The table lists the volumes per atom of 15 crystals of four elements, as calculated with RPBE in GPAW 26.7.0. Mean atomic masses are taken from the formulas and are not results of the calculations.

| crystal | mean atomic mass (u) | volume per atom (Å³) |
|---|---|---|
| YRe2SiC (Cmcm) | 100.3 | 15.9 |
| YRe2SiB (Cmcm) | 100.0 | 16.4 |
| AlGa2SbAs2 (Imm2) | 73.0 | 26.5 |
| GaInAsP (R3m) | 72.6 | 25.9 |
| TiAlAgRu (I-4m2) | 70.9 | 15.7 |
| AlGa2Sb2N (I-4m2) | 70.7 | 23.5 |
| SrCdPCl (Pmm2) | 66.6 | 29.0 |
| Ti4GaBiC2 (P-6m2) | 61.8 | 15.3 |
| TiTaNbC3 (I4mm) | 59.6 | 11.1 |
| TiAlCoMo (F-43m) | 57.4 | 14.9 |
| Ga2BSbP2 (P3m1) | 55.7 | 21.2 |
| AlGa2As2N (I-4m2) | 55.0 | 19.7 |
| Al3GaAs2P2 (Fmm2) | 45.3 | 22.8 |
| Li2TaNbO6 (R3) | 38.4 | 11.2 |
| Sc2AlBP4 (Pm) | 31.4 | 20.1 |

For SrCdPCl, a volume per atom of 29.0 Å³ is calculated, which is the largest in the table. The smallest volume per atom is that of TiTaNbC3, 11.1 Å³. No clear relation between mean atomic mass and volume per atom is seen in this table. A nearly equal mean atomic mass (70.9 u and 70.7 u) does not imply a similar volume per atom, as is seen for TiAlAgRu and AlGa2Sb2N, with 15.7 Å³ and 23.5 Å³.